The table lists effective hole mass and minimum direct gap for 7 crystals of space group P4/mmm. All values were calculated with LAK in VASP. Structure relaxation used a different method: r2SCAN.

```
crystal     hole mass (mₑ)  minimum direct gap (eV)
Sr3Hf2SnO9             1.4                      4.5
La2MgSiO6              1.3                      3.9
Ba3HfSn2O9             1.5                      2.9
SrZrAl2O6              0.8                      2.8
Sr3HfTi2O9             1.3                      2.8
Cd2AgCCl               0.5                      1.3
KHf2BiS6               0.7                      0.8
```

The minimum direct gap spans from 0.8 eV for KHf2BiS6 to 4.5 eV for Sr3Hf2SnO9. The minimum direct gap and the effective hole mass tend to rise together. Crystals with a larger minimum direct gap mostly have a larger effective hole mass. Sr3Hf2SnO9 and Ba3HfSn2O9 form an exception. Sr3Hf2SnO9 has a larger minimum direct gap (4.5 eV against 2.9 eV). Its effective hole mass is smaller all the same (1.4 mₑ against 1.5 mₑ). Split the table by whether the crystals contain strontium. The 3 that do average 3.4 eV in minimum direct gap. The rest average 2.2 eV.

Whether each crystal can be made is not shown here. Some are purely hypothetical.